Below you'll find density and lattice parameter a for 10 crystals with the zinc-blende structure. These are calculated values. I used UPET 0.3.1 with PET-MAD-S 1.6. The mean atomic mass follows from the formula alone. The calculations don't give it.

| crystal | density (g/cm³) | mean atomic mass (u) | a (Å) |
|---|---|---|---|
| CsCl | 2.43 | 84.2 | 7.72 |
| BiSb | 6.10 | 165.4 | 7.12 |
| InTe | 4.86 | 121.2 | 6.92 |
| MgTe | 3.74 | 76.0 | 6.46 |
| GaBi | 7.21 | 139.4 | 6.36 |
| CdAs | 5.63 | 93.7 | 6.05 |
| SiSn | 4.45 | 73.4 | 6.03 |
| CuTe | 6.37 | 95.6 | 5.84 |
| NbP | 4.75 | 61.9 | 5.58 |
| WC | 12.67 | 97.9 | 4.68 |

The highest density in the table belongs to WC (12.67 g/cm³). The lowest belongs to CsCl (2.43 g/cm³). Crystals with a higher density mostly have a higher mean atomic mass as well. It's a tendency, not a rule. CsCl and NbP are a counterexample. With 4.75 g/cm³ against 2.43 g/cm³, NbP has the higher density. But its mean atomic mass is lower: 61.9 u, against 84.2 u for CsCl. Volume per atom explains why CsCl is the less dense one. It is 57.54 Å³ for CsCl and 21.67 Å³ for NbP. This outweighs the heavier atoms of CsCl.